Using VASP with PBEsol, I calculated the density, volume per atom and formation energy of 13 crystals that contain silicon, as listed below. Unlike the other columns, the mean atomic mass came from the formula alone.

```
crystal,structure,density (g/cm³),volume per atom (Å³),mean atomic mass (u),formation energy (eV/atom)
Hf2NiPt5Si8,Pm,10.81,15.51,100.98,-0.5654
W3Si4Ge2,Fmm2,10.75,13.89,89.90,-0.2849
Pd2Pt2Si3Ge,Pm,10.49,15.04,94.99,-0.6384
HfWSi2Ge2,C2,10.19,15.32,93.96,-0.3173
TaNiSi2,I4/mmm,9.26,13.27,73.95,-0.2619
HgSiN2,P3m1,8.67,12.29,64.17,0.0997
Hf2MoSi6,I4/mmm,7.71,14.86,69.05,-0.4940
ZrCu2Si2,I4/mmm,6.48,14.07,54.90,-0.5412
BaSr2CdSiGe4,Cm,5.42,25.31,82.62,-0.4375
Ni4RuSi10,R-3m,5.11,13.36,41.11,-0.4436
SiSnC2O8,Immm,4.54,9.11,24.90,-1.0392
Si5GeSnC5,P3m1,4.32,12.54,32.65,0.1990
SiGePb2O8,P-4m2,3.50,25.45,53.59,-1.2365
```

Crystals with a higher mean atomic mass mostly had a higher density as well. This did not hold for BaSr2CdSiGe4 compared with HgSiN2. With a higher mean atomic mass of 82.62 u against 64.17 u, BaSr2CdSiGe4 still had a lower density, 5.42 g/cm³ against 8.67 g/cm³. BaSr2CdSiGe4 came out less dense than HgSiN2 even though its atoms were heavier. This was because they took up more room, 25.31 Å³ per atom against 12.29 Å³, and density is the mean atomic mass divided by the volume per atom. The comparison of SiGePb2O8 with SiSnC2O8 was one more case that did not follow the trend. The mean atomic mass was higher for SiGePb2O8, at 53.59 u compared with 24.90 u for SiSnC2O8, yet the density of SiGePb2O8 was lower, at 3.50 g/cm³ compared with 4.54 g/cm³. Although the atoms of SiGePb2O8 were heavier on average, its density was lower than that of SiSnC2O8. The volume per atom explained this: 25.45 Å³ for SiGePb2O8 compared with 9.11 Å³ for SiSnC2O8. Since density is mass over that volume, the extra room outweighed the heavier atoms.